**Computed band gaps of crystals that contain oxygen**

We look at 9 crystals that contain oxygen in this table. The band gaps were calculated with optB88-vdW, using CP2K 2026.2. We did not relax the structures with the same method. That step was done with r2SCAN. The mean atomic mass is not a calculated result. It follows from the formula.

| crystal | structure | band gap (eV) | mean atomic mass (u) |
|---|---|---|---|
| HfNbPb2O6 | Fm-3m | 0.000 | 78.18 |
| SrNbO3 | cubic perovskite | 0.000 | 45.70 |
| Sr2TiNbO6 | P4/mmm | 0.000 | 41.20 |
| PdAs2O6 | P-31m | 0.000 | 39.14 |
| Nb2O5 | Pmmn | 2.226 | 37.97 |
| NaLiNb2O6 | R3 | 3.283 | 31.17 |
| TiSiGeO6 | P2 | 4.172 | 27.18 |
| Si2N2O | Cmc2_1 | 5.014 | 20.04 |
| NaLiO2 | P6_3/mmc | 2.422 | 15.48 |

Among the crystals that contain niobium, 5 in all, the mean band gap is 1.102 eV. Among the others it is 2.902 eV. Compare the mean atomic mass with the band gap. On the whole, a higher mean atomic mass comes with a smaller band gap. TiSiGeO6 and NaLiO2 break the pattern. TiSiGeO6 has the higher mean atomic mass, at 27.18 u against 15.48 u. Its band gap, 4.172 eV, is larger than the 2.422 eV of NaLiO2.